I computed the minimum optical phonon frequencies of 8 crystals of space group P4mm at the PBEsol level with Quantum ESPRESSO 7.5, and the table below summarizes the values. Note on the mean atomic mass: it follows from the formula and does not depend on the calculations.

| crystal | min. optical phonon at Γ (cm⁻¹) | mean atomic mass (u) |
|---|---|---|
| TiAlCoAg | 105.7 | 60.41 |
| TiAlPt2 | 85.8 | 116.25 |
| SnPbO3 | -66.9 | 74.78 |
| CsKIBr | 23.8 | 94.70 |
| VCdO3 | 100.4 | 42.27 |
| CaNbNO2 | 124.7 | 35.80 |
| RbNbO3 | 109.8 | 45.27 |
| NaSr2SiI | 42.6 | 70.64 |

Crystals with a higher mean atomic mass tend to have a lower minimum optical phonon frequency, although the trend is not without exceptions. The tendency does not hold for TiAlPt2 and SnPbO3. The mean atomic mass of TiAlPt2 is higher (116.25 u, against 74.78 u for SnPbO3). Its minimum optical phonon frequency is higher (85.8 cm⁻¹, against -66.9 cm⁻¹). The lowest minimum optical phonon frequency in this set is that of SnPbO3 (-66.9 cm⁻¹), and the highest is that of CaNbNO2 (124.7 cm⁻¹). Following common practice, I report imaginary phonon frequencies as negative numbers in the table. Any such value indicates that the structure is not stable in this form.